# Calculated longitudinal speed of sound, Debye temperature and density of states near the Fermi level for crystals that contain germanium

The table lists the longitudinal speed of sound, Debye temperature and density of states near the Fermi level of 17 crystals that contain germanium, calculated with PBEsol in GPAW 26.7.0. The column of mean atomic mass is taken from the formula of each crystal.

| crystal | structure | longitudinal speed of sound (km/s) | elastic Debye temperature (K) | DOS within 0.2 eV of the Fermi level (states/eV per atom) | mean atomic mass (u) |
|---|---|---|---|---|---|
| PdPt5Ge3 | Amm2 | 4.101 | 224 | 0.213 | 144.4 |
| TaSi3Ge4 | P-43m | 4.604 | 251 | 0.452 | 69.5 |
| HfGe | rock salt | 4.251 | 270 | 0.266 | 125.6 |
| PtGe2 | Pnnm | 4.402 | 296 | 0.351 | 113.4 |
| TiTaGe2 | Amm2 | 4.821 | 300 | 0.475 | 93.5 |
| ZrTaGe2 | R-3m | 4.864 | 318 | 0.536 | 104.4 |
| Cu3Ge | Cu3Au type | 4.904 | 341 | 0.310 | 65.8 |
| ReGe2 | I4/mmm | 5.071 | 378 | 0.518 | 110.5 |
| Si2Ge2SnC | P3m1 | 5.929 | 426 | 0.276 | 55.4 |
| SiGe | I-4m2 | 6.320 | 447 | 0.364 | 50.4 |
| Mn3Ge | Pm-3n | 6.374 | 459 | 1.401 | 59.4 |
| Mo3Ge | Pm-3n | 6.506 | 483 | 0.524 | 90.1 |
| Ge2PbC3 | P3m1 | 6.108 | 503 | 0.171 | 64.7 |
| NbGe2 | I4/mmm | 6.258 | 507 | 0.303 | 79.4 |
| TaWSi2Ge2 | P4/mmm | 6.140 | 512 | 0.245 | 94.4 |
| NbWSi2Ge2 | Cmmm | 6.642 | 556 | 0.270 | 79.7 |
| WMoSi2Ge2 | Cmmm | 6.811 | 581 | 0.149 | 80.2 |

At 581 K, the Debye temperature of WMoSi2Ge2 is the highest in the table. That of PdPt5Ge3, at 224 K, is the lowest. The longitudinal speed of sound and the Debye temperature mostly rise together across the table.

Compared with Ge2PbC3, SiGe has the higher longitudinal speed of sound (6.320 km/s against 6.108 km/s) and still the lower Debye temperature (447 K against 503 K). Mn3Ge and TaWSi2Ge2 form a further exception: Mn3Ge has the higher longitudinal speed of sound (6.374 km/s against 6.140 km/s), yet its Debye temperature is lower than that of TaWSi2Ge2 (459 K against 512 K). The 3 crystals that contain tungsten have a mean Debye temperature of 550 K. The others average 372 K.